## Band gaps of crystals of two elements

We calculated the band gaps of 8 crystals of two elements with AM05, running the calculations in SIESTA 5.4.2. The table gathers the results. The geometry of each crystal comes from an earlier relaxation with PBE, a separate method. One column needs no calculation at all: the mean atomic mass comes straight from the formula.

\begin{tabular}{lrrr}
\hline
crystal & structure & band gap (eV) & mean atomic mass (u) \\
\hline
AlH3 & R-3c & 1.9 & 7.50 \\
SiC3 & P3m1 & 0.9 & 16.03 \\
TiO2 & I4\_1/amd & 2.0 & 26.62 \\
Si2Ge & C2/c & 0.4 & 42.93 \\
NbN & WC type & 0.0 & 53.46 \\
Al2Pd & antifluorite & 0.0 & 53.46 \\
MnGa & P4/mmm & 0.0 & 62.33 \\
WO2 & P2\_1/c & 0.0 & 71.95 \\
\hline
\end{tabular}

In this table, band gap and mean atomic mass tend to pull against each other, with a larger band gap in most cases pairing with a lower mean atomic mass. The trend breaks for TiO2 and AlH3: TiO2 has a larger band gap (2.0 eV, against 1.9 eV for AlH3), but the mean atomic mass of TiO2 is higher, at 26.62 u against 7.50 u.